Table of maximum shift of a host atom and defect formation energy for hydrogen interstitials

This table contains 13 hydrogen interstitials. Their maximum shift of a host atom and defect formation energy were computed with MACE-MPA-0 in MACE 0.3.16.

| crystal | crystal structure | defect | max. shift of a host atom (Å) | defect formation energy (eV) |
|---|---|---|---|---|
| HfGe2SnO8 | I-4 | H interstitial, cell of 25 atoms | 0.22 | 0.179 |
| Ge | diamond | H interstitial, cell of 33 atoms | 0.45 | 1.156 |
| SrCl2 | fluorite | H interstitial, cell of 25 atoms | 0.06 | 2.312 |
| AlBN2 | P3m1 | H interstitial, −1% biaxial strain in the (0001) plane, cell of 37 atoms | 0.57 | 0.642 |
| Al2CoNi | P4/mmm | H interstitial, cell of 33 atoms | 0.11 | 0.526 |
| AlIr | CsCl type | H interstitial, cell of 33 atoms | 0.18 | 1.164 |
| CoNiSi4 | R-3m | H interstitial, cell of 25 atoms | 0.18 | 1.135 |
| ScAl3C3 | P6_3/mmc | H interstitial, cell of 57 atoms | 0.31 | 0.467 |
| NbMoN2 | P6_3/mmc | H interstitial, cell of 33 atoms | 0.09 | 1.321 |
| LiAlO2 | R-3m | H interstitial, cell of 29 atoms | 0.25 | 2.199 |
| TiP | P6_3/mmc | H interstitial, cell of 33 atoms | 0.21 | 0.674 |
| LaMg4Si3 | P4/mmm | H interstitial, cell of 33 atoms | 0.23 | 0.118 |
| IrRu | P4/mmm | H interstitial, cell of 33 atoms | 0.05 | 0.328 |

- The highest defect formation energy in the table is found for the H interstitial in SrCl2 (2.312 eV), the lowest for the H interstitial in LaMg4Si3 (0.118 eV).
- No clear relation between the defect formation energy and the maximum shift of a host atom is apparent in this table.
- The H interstitial in Ge and the H interstitial in AlIr have nearly the same defect formation energy (1.156 eV and 1.164 eV), but clearly different values of maximum shift of a host atom (0.45 Å and 0.18 Å).

All defects are taken as neutral. Their energies are given for atoms exchanged with the pure elements.